**Results for point defects in crystals that contain indium: change in volume per atom and distance to the site's neighbours**

We calculated the change in volume per atom and distance to the site's neighbours of 10 point defects in crystals that contain indium with GFN1-xTB, using tblite 0.8.0. The values are collected below.

```
crystal,crystal structure,defect,change in volume (%),mean distance to neighbours (Å)
Ga2InP3,Cm,"11.1% Mg, −3.6% biaxial strain in the (11-20) plane",-0.17,2.402
GaInAsP,P3m1,"Zn-doped, cell of 32 atoms",-0.87,2.490
Al3Ga2InAs3P3,Cm,"S-doped, cell of 36 atoms",0.04,2.509
In6SbP5,Pm,"Zn-doped, cell of 24 atoms",-0.83,2.519
Al2GaIn4P7,R3m,8.33% Zn,0.01,2.527
Ga2In2AsP3,R3m,16.7% Ge,0.89,2.532
In2AsP,Cm,8.33% Sn,-0.52,2.565
Ga3In2P5,Imm2,"Sn-doped, cell of 30 atoms",2.16,2.604
AlGaInP3,P3m1,"Hg-doped, cell of 24 atoms",1.46,2.606
InP,rock salt,"Sb-doped, cell of 32 atoms",0.31,2.850
```

The change in volume per atom and the distance to the site's neighbours tend to rise together: where the change in volume per atom is larger, the distance to the site's neighbours is usually larger. S-doped Al3Ga2InAs3P3 goes against this tendency. Its change in volume per atom is larger than that of In2AsP with 8.33% Sn (0.04 % against -0.52 %), yet its distance to the site's neighbours is smaller (2.509 Å against 2.565 Å). Likewise, Ga2InP3 with 11.1% Mg has a larger change in volume per atom than Zn-doped In6SbP5 (-0.17 % against -0.83 %) but a distance to the site's neighbours that is smaller (2.402 Å against 2.519 Å). Crystals that contain gallium (7 of them) average 2.524 Å in distance to the site's neighbours, compared with 2.645 Å for the remaining entries.